## Calculated minimum optical phonon frequency and volume per atom for crystals that contain oxygen

For 10 crystals that contain oxygen we computed the minimum optical phonon frequency and volume per atom with rigid-ion Morse in LAMMPS 22 Jul 2025, and the results are collected in the table. Unlike the other columns, the mean atomic mass needs no calculation. It follows from the formula.

| crystal | min. optical phonon at Γ (cm⁻¹) | mean atomic mass (u) | volume per atom (Å³) |
|---|---|---|---|
| SnSiO4 (Cmmm) | −217.5 | 35 | 10.08 |
| ZnSi2GeO7 (C2) | 55.7 | 28 | 10.42 |
| ZrGe2O6 (P-31m) | 192.4 | 37 | 10.45 |
| BaZrAl2O6 (I-42m) | −210.7 | 38 | 10.83 |
| CaZnO2 (Pmmn) | −142.9 | 34 | 11.41 |
| BaFe2SnO6 (P4/mmm) | −163.3 | 46 | 11.76 |
| Zr2Sn3O10 (Cmmm) | 85.7 | 47 | 12.30 |
| Ca2ZrTiO6 (P4/mcc) | −143.5 | 32 | 12.33 |
| CaZn5O6 (P-4m2) | 40.2 | 39 | 12.58 |
| TiSi2SnO8 (P-4m2) | 12.8 | 29 | 21.24 |

The highest minimum optical phonon frequency belongs to ZrGe2O6 (192.4 cm⁻¹), the lowest minimum optical phonon frequency to SnSiO4 (−217.5 cm⁻¹). Taken side by side, the minimum optical phonon frequency and the volume per atom of these crystals scatter without a clear pattern.

Negative values in the phonon frequency column are imaginary frequencies. Their presence shows that the structure, in the form given here, is not stable.